Below are the bulk modulus, formation energy, elastic constant C33 and shear modulus of 12 crystals of space group P3m1 that contain lead, all calculated with PET-OMAD-S using UPET 0.3.1.

```
crystal    bulk modulus (GPa)  formation energy (eV/atom)  C33 (GPa)  shear modulus (GPa)
Si3Ge4Pb                 63.6                        0.16     134.55                33.35
Sn2PbSe2S                53.1                       −0.48      65.28                23.32
Si2Sn3Pb3                40.1                        0.28      74.04                15.44
CaAl2SiPb                48.4                       −0.16      64.63                16.14
GePb2C                   51.1                        1.03      91.82                16.98
PdPtPbSb                110.0                       −0.34     176.93                30.13
SiSn2Pb                  42.1                        0.20      79.81                16.53
CaPb2BiAs                37.2                       −0.27      43.28                 4.59
MgSnPbSe3                52.8                       −0.72      80.36                25.23
Si3Ge3PbC                76.2                        0.32     170.76                44.85
Ge11Pb                   56.7                        0.08     119.15                31.52
Ge2SnPb                  44.4                        0.16      84.24                18.65
```

Crystals with a higher shear modulus mostly have a higher elastic constant C33 as well. An exception to this is Si3Ge4Pb. Its shear modulus (33.35 GPa) is higher than that of PdPtPbSb (30.13 GPa), yet its elastic constant C33 (134.55 GPa) is lower than the 176.93 GPa of PdPtPbSb. In this set, PdPtPbSb has the highest elastic constant C33 and CaPb2BiAs the lowest elastic constant C33, with values of 176.93 GPa and 43.28 GPa. For the crystals that contain tin, 5 in all, the mean elastic constant C33 comes to 76.75 GPa, against 114.45 GPa for the remaining ones.